Computed minimum optical phonon frequency, volume per atom, density and elastic constant C11 for a set of crystals that contain platinum

For 8 crystals that contain platinum, the minimum optical phonon frequency, volume per atom, density and elastic constant C11 were calculated with SevenNet-0, using SevenNet 0.13.0. The table collects the results.

| crystal | min. optical phonon at Γ (cm⁻¹) | volume per atom (Å³) | density (g/cm³) | C11 (GPa) |
|---|---|---|---|---|
| Pt2Ru3 (I4/mmm) | 27.5 | 14.86 | 15.5 | 422.46 |
| Nb7Pt6 (R-3m) | 32.5 | 17.17 | 13.5 | 266.87 |
| Zn2GaPt (F-43m) | 36.2 | 15.27 | 10.8 | 97.43 |
| CoPtW8Si2 (P422) | 59.3 | 14.90 | 16.5 | 349.68 |
| Al2CuPt (P3m1) | 61.7 | 15.06 | 8.6 | 142.20 |
| MnFeNi9Pt (P4mm) | 80.0 | 11.41 | 10.1 | 246.01 |
| Na4PtO4 (I4/m) | 105.8 | 14.39 | 4.5 | 27.90 |
| FePd2Pt (F-43m) | 110.5 | 14.75 | 13.1 | 163.90 |

The elastic constant C11 ranges from 27.90 GPa for Na4PtO4 to 422.46 GPa for Pt2Ru3. There is a tendency for the density to be higher in crystals whose elastic constant C11 is higher. Compare Pt2Ru3 with CoPtW8Si2: a higher elastic constant C11 for Pt2Ru3 (422.46 GPa against 349.68 GPa) comes with a lower density (15.5 g/cm³ against 16.5 g/cm³).